## Crystals of space group R3m: maximum zone-centre phonon frequency without LO shift, effective electron mass, mean nearest-neighbour distance and minimum direct gap

For 6 crystals of space group R3m the table gives maximum zone-centre phonon frequency without LO shift, effective electron mass, mean nearest-neighbour distance and minimum direct gap. The numbers were calculated with r2SCAN+D4, run in the unnamed plane-wave code.

| crystal | max. phonon at Γ, no LO shift (cm⁻¹) | electron mass (mₑ) | mean nearest-neighbour distance (Å) | minimum direct gap (eV) |
|---|---|---|---|---|
| Al4GaAsP4 | 481.9 | 0.33 | 2.37 | 2.31 |
| Al2AsP | 426.8 | 0.32 | 2.39 | 2.62 |
| AgBiPI | 259.8 | 0.27 | 2.83 | 1.34 |
| In2TeSe | 212.6 | 0.11 | 2.74 | 0.61 |
| BiSbSe3 | 198.0 | 0.15 | 2.86 | 0.44 |
| AgBiAsI | 183.3 | 0.25 | 2.89 | 1.25 |

Al2AsP has the largest minimum direct gap in the table, 2.62 eV, while BiSbSe3 has the smallest, 0.44 eV. Sort by minimum direct gap and the effective electron mass mostly climbs along, though a few crystals step out of line.

Take Al2AsP and Al4GaAsP4: the minimum direct gap is larger for Al2AsP (2.62 eV against 2.31 eV), but the effective electron mass is smaller (0.32 mₑ against 0.33 mₑ). The mean minimum direct gap is 2.09 eV for the 3 crystals that contain phosphorus and 0.77 eV for all the others.